# Calculated density and volume per atom of crystals that contain sulfur

For 7 crystals that contain sulfur, the density and volume per atom were calculated with PBEsol+D3(BJ), using VASP, and the results are collected in the table. Mean atomic masses were worked out from the formulas and do not depend on the method of calculation.

\begin{tabular}{lrrr}
\hline
crystal & density (g/cm³) & mean atomic mass (u) & volume per atom (Å³) \\
\hline
MgS (rock salt) & 2.8 & 28 & 16.7 \\
ZnS (zinc blende) & 4.3 & 49 & 18.7 \\
CdS (rock salt) & 6.3 & 72 & 19.1 \\
YS (rock salt) & 5.1 & 60 & 19.7 \\
SnS2 (P6\_3mc) & 4.8 & 61 & 21.2 \\
CS2 (Cmce) & 1.9 & 25 & 22.6 \\
PbS (Cmcm) & 8.3 & 120 & 23.9 \\
\hline
\end{tabular}

Of all crystals in the table, PbS has the highest density, at 8.3 g/cm³, and CS2 the lowest, at 1.9 g/cm³. In most pairs of crystals, the one with the higher density also has the higher mean atomic mass. The density of YS is higher than that of SnS2, 5.1 g/cm³ compared with 4.8 g/cm³, and still its mean atomic mass is lower: 60 u for YS, 61 u for SnS2. Why is SnS2 less dense than YS when its atoms are heavier? They take up more room, at 21.2 Å³ per atom against 19.7 Å³.